### Calculated volume per atom and effective electron mass for a set of crystals that contain oxygen

Calculations with VASP at the MS2 level supply the volume per atom and effective electron mass of the 9 crystals that contain oxygen assembled in the table.

```
crystal    structure  volume per atom (Å³)  electron mass (mₑ)
KAs4ClO6      P6/mmm                  18.0                0.38
KAs4BrO6      P6/mmm                  18.2                0.38
GeO2          P6_222                  16.9                0.37
LiTa2AgO6         R3                  11.5                1.20
ScAlSi2O7         C2                  10.5                1.39
SnO2          C222_1                  22.5                0.46
LaLuMgO4        I4mm                  12.4                0.53
Cu2O           Pn-3m                  12.8                0.97
YVO4        I4_1/amd                  13.4                1.21
```

Taken together, the entries show the effective electron mass falling as the volume per atom grows in most cases, so that a larger volume per atom mostly goes with a smaller effective electron mass. One pair that goes against it is SnO2 and GeO2. Although SnO2 has the larger volume per atom, 22.5 Å³ compared with 16.9 Å³, its effective electron mass of 0.46 mₑ is larger than the 0.37 mₑ of GeO2.